Here 14 crystals that contain calcium are compared by their volume per atom, density and band gap, each value calculated with r2SCAN as implemented in GPAW.

<table>
<tr><th>crystal</th><th>structure</th><th>volume per atom (Å³)</th><th>density (g/cm³)</th><th>band gap (eV)</th></tr>
<tr><td>Sr3Ca</td><td>Cu3Au type</td><td>53.13</td><td>2.367</td><td>0.00</td></tr>
<tr><td>CaPbPBr</td><td>Pmm2</td><td>38.80</td><td>3.832</td><td>0.17</td></tr>
<tr><td>CaBr2</td><td>Pnnm</td><td>33.05</td><td>3.347</td><td>5.17</td></tr>
<tr><td>CaAlSbS</td><td>R3m</td><td>30.52</td><td>3.005</td><td>1.71</td></tr>
<tr><td>Na3CaLuSe4</td><td>P-43m</td><td>30.09</td><td>3.678</td><td>2.91</td></tr>
<tr><td>CaCd</td><td>CsCl type</td><td>27.78</td><td>4.558</td><td>0.00</td></tr>
<tr><td>CaIn2Si2</td><td>P4mm</td><td>27.75</td><td>3.900</td><td>0.00</td></tr>
<tr><td>CaGe2</td><td>I4/mmm</td><td>25.06</td><td>4.093</td><td>0.00</td></tr>
<tr><td>CaMg2As2</td><td>P-3m1</td><td>23.36</td><td>3.392</td><td>1.68</td></tr>
<tr><td>CsCaF3</td><td>cubic perovskite</td><td>18.49</td><td>4.130</td><td>8.02</td></tr>
<tr><td>CaTiPb2O6</td><td>P4mm</td><td>14.06</td><td>7.065</td><td>0.96</td></tr>
<tr><td>CaHfO3</td><td>cubic perovskite</td><td>13.64</td><td>6.488</td><td>4.26</td></tr>
<tr><td>SrCaTiSnO6</td><td>Pmmm</td><td>12.43</td><td>5.213</td><td>3.31</td></tr>
<tr><td>CaCrO2</td><td>P4/mmm</td><td>12.09</td><td>4.261</td><td>0.00</td></tr>
</table>

As a rule, though not without exceptions, a larger volume per atom goes with a lower density in this table. CaCd runs against this trend. Its volume per atom is larger than that of CaMg2As2 (27.78 Å³ against 23.36 Å³), yet its density is higher (4.558 g/cm³ against 3.392 g/cm³). The heavier atoms of CaCd explain the result: their mean mass is 76 u, compared with 48 u for CaMg2As2. Density being mean atomic mass over volume per atom, CaCd ends up denser although each atom takes up more room. Likewise, compare CaTiPb2O6 with CaCrO2. The volume per atom of CaTiPb2O6 is larger (14.06 Å³ versus 12.09 Å³), and still its density of 7.065 g/cm³ is higher than that of CaCrO2, which is 4.261 g/cm³. Although CaTiPb2O6 has the larger volume per atom, it is the denser of the two. The reason is that its atoms are heavier on average, 60 u against 31 u for CaCrO2, and density is the mean atomic mass divided by the volume per atom. Reading down the column, Sr3Ca has the largest volume per atom, 53.13 Å³, and CaCrO2 the smallest, 12.09 Å³.